## Volume per atom and formation energy computed for crystals of space group Im-3

For 11 crystals of space group Im-3 we calculated the volume per atom and formation energy with PBE, using VASP 6.6.1, and the results are collected in the table below. The column of mean atomic masses is derived from the formulas, not from the calculations.

| crystal | volume per atom (Å³) | mean atomic mass (u) | formation energy (eV/atom) |
|---|---|---|---|
| LiHo12Mn6 | 24.0 | 121.88 | 0.117 |
| TaAl12 | 17.3 | 38.83 | −0.062 |
| CaOs4Sb12 | 24.7 | 133.07 | −0.114 |
| La12InCo6 | 27.7 | 112.39 | −0.172 |
| LaCo4Si12 | 15.7 | 41.86 | −0.177 |
| LaFe4Sb12 | 22.8 | 107.26 | −0.226 |
| ErCo4As12 | 17.2 | 76.59 | −0.349 |
| LuMn4P12 | 14.5 | 45.08 | −0.455 |
| CoP3 | 14.4 | 37.96 | −0.525 |
| CaCu3Sn4O12 | 11.7 | 44.88 | −1.423 |
| WO3 | 14.1 | 57.96 | −2.140 |

As a rule, though not in every case, the crystals with a larger volume per atom are also those with a higher formation energy. A counterexample is La12InCo6, whose volume per atom (27.7 Å³) is larger than that of LiHo12Mn6 (24.0 Å³) but whose formation energy (−0.172 eV/atom) is lower than the value for LiHo12Mn6 (0.117 eV/atom).

Because PBE usually overestimates volumes slightly, the densities it gives are slightly too low.